Calculated volume per atom and formation energy of crystals of space group Pmn2_1

The volume per atom and formation energy of 10 crystals of space group Pmn2_1 were computed with PBEsol in the unnamed code. The table collects the results.

```
crystal    volume per atom (Å³)  formation energy (eV/atom)
CdBi2O6                    14.2                       -0.83
ThYP4                      19.7                       -1.06
CoAgGe2                    15.2                        0.05
V2CoRhGe2                  13.3                       -0.39
CoNiB2                      7.7                       -0.39
NiRu3SiGe                  12.7                       -0.28
MgCu2SiS4                  18.3                       -0.75
CoAgSn2                    18.4                        0.06
PdPtSi2                    14.7                       -0.69
CoAgSi2                    13.7                       -0.05
```

The volume per atom and the formation energy show no clear relation in this table. The formation energy increases steadily down the group (CoAgSi2 -0.05 eV/atom, CoAgGe2 0.05 eV/atom, CoAgSn2 0.06 eV/atom). Whether every crystal here can be made is not shown by calculations of this kind. Some of them exist only on paper.